Using FLEUR with WC, we calculated the minimum direct gaps of 16 crystals of space group C2/m, and the results are collected in the table. Structures used here were relaxed beforehand with r2SCAN. Only the formula is needed for the mean atomic mass, so it is not a result of the calculations.

| crystal | mean atomic mass (u) | minimum direct gap (eV) |
|---|---|---|
| Sc5InN6 | 35.30 | 0.478 |
| SnPb3Te4 | 156.34 | 0.492 |
| In2O3 | 55.53 | 0.896 |
| Y2Sc2AlN5 | 36.47 | 1.040 |
| Y2Sc2InN5 | 45.26 | 1.195 |
| ScInN2 | 46.95 | 1.303 |
| YSc4InN6 | 38.97 | 1.424 |
| YScInN3 | 48.45 | 1.459 |
| YAlN2 | 35.98 | 1.532 |
| HfTi3O8 | 37.51 | 1.933 |
| Sc2Al2InN5 | 32.87 | 1.958 |
| Sc2Ga2InN5 | 41.42 | 1.980 |
| V2Zn2O7 | 31.33 | 2.202 |
| SiGe3O8 | 31.16 | 2.339 |
| Si3SnO8 | 27.58 | 3.474 |
| Si3GeO8 | 23.74 | 4.025 |

- Values of minimum direct gap range from 0.478 eV for Sc5InN6 up to 4.025 eV for Si3GeO8.
- Sorting by minimum direct gap shows a tendency: the larger the minimum direct gap, the lower the mean atomic mass, with some departures.
- For YScInN3 (minimum direct gap 1.459 eV, mean atomic mass 48.45 u) and Sc5InN6 (minimum direct gap 0.478 eV, mean atomic mass 35.30 u), the tendency fails: the larger minimum direct gap belongs to YScInN3, yet its mean atomic mass is higher.
- The 3 crystals that contain silicon have a mean minimum direct gap of 3.279 eV, the others one of 1.376 eV.